9 crystals of three elements, each with its Young's modulus, mean nearest-neighbour distance and elastic constant C12. The numbers come from my MACE-MPA-0+D3(BJ) calculations in MACE.

| crystal | Young's modulus (GPa) | mean nearest-neighbour distance (Å) | C12 (GPa) |
|---|---|---|---|
| Ge2CO2 (I-4m2) | 146.48 | 1.8633 | 33.2 |
| ScAl3O6 (R3) | 295.94 | 1.8859 | 165.6 |
| GaBP2 (P3m1) | 125.82 | 2.0619 | 63.0 |
| InAgO2 (R-3m) | 86.92 | 2.1360 | 57.9 |
| CuInS2 (R-3m) | 34.50 | 2.2362 | 40.2 |
| Zn3CdS4 (P-43m) | 66.80 | 2.3642 | 64.1 |
| In2SeS (R3m) | 38.85 | 2.5986 | 28.3 |
| TiSn3Se8 (P-3m1) | 41.09 | 2.6770 | 29.4 |
| BiSbI6 (P312) | 13.03 | 3.0418 | 4.6 |

Crystals with a higher Young's modulus mostly have a smaller mean nearest-neighbour distance. Compare TiSn3Se8 and CuInS2. The Young's modulus of TiSn3Se8 is higher (41.09 GPa against 34.50 GPa), but its mean nearest-neighbour distance, 2.6770 Å, is larger than that of CuInS2, 2.2362 Å.